The table below lists effective electron mass and effective hole mass for 19 crystals that contain gallium, calculated with r2SCAN in VASP 6.6.1. Before the calculations, each structure was relaxed with PBEsol. The mean atomic mass column is derived from the formula and was not calculated.

```
crystal            electron mass (mₑ)  hole mass (mₑ)  mean atomic mass (u)
AlGa2Sb2As (Cm)                  0.08             0.1                    81
GaInN2 (P3m1)                    0.09             0.3                    53
GaAlSb2 (Cm)                     0.09             0.2                    85
Al4GaSb5 (R3m)                   0.10             0.2                    79
GaIn2BN4 (Pm)                    0.17             0.3                    46
Ga2O3 (R-3c)                     0.25             1.4                    37
YGaN2 (Pmc2_1)                   0.25             1.1                    47
Sc5GaN6 (C2/m)                   0.30             0.4                    32
Y2Sc2GaN5 (R3m)                  0.31             0.6                    41
Sc6GaInN8 (C2/m)                 0.33             0.4                    35
YScGaN3 (Cm)                     0.33             0.5                    41
AlGaO3 (Cm)                      0.34             3.6                    29
Ga2Tl2SeS3 (Pma2)                0.35             0.6                    90
Al3GaO6 (R3)                     0.40             1.8                    25
Y5GaN6 (P-6m2)                   0.40             0.4                    50
Sc2GaInO6 (R3)                   0.41             1.5                    37
GaTlTeSe (Fmmm)                  0.63             0.4                   120
Al4GaBi3O12 (R3)                 0.63             2.7                    50
Sc2GaBN4 (Pm)                    0.83             1.1                    28
```

Of all entries, Sc2GaBN4 shows the largest effective electron mass and AlGa2Sb2As the smallest: 0.83 mₑ against 0.08 mₑ. In most pairs of crystals, the one with the larger effective electron mass also has the larger effective hole mass. Compare Y5GaN6 and Ga2O3: Y5GaN6 has the larger effective electron mass (0.40 mₑ, 0.25 mₑ), yet its effective hole mass of 0.4 mₑ is smaller than that of Ga2O3, 1.4 mₑ. The same deviation appears for GaTlTeSe and YGaN2. With 0.63 mₑ against 0.25 mₑ, the effective electron mass of GaTlTeSe is larger. Its effective hole mass, 0.4 mₑ, is nevertheless smaller than that of YGaN2, 1.1 mₑ. Averaged over the 3 crystals that contain antimony, effective electron mass is 0.09 mₑ. Over the other crystals it is 0.38 mₑ.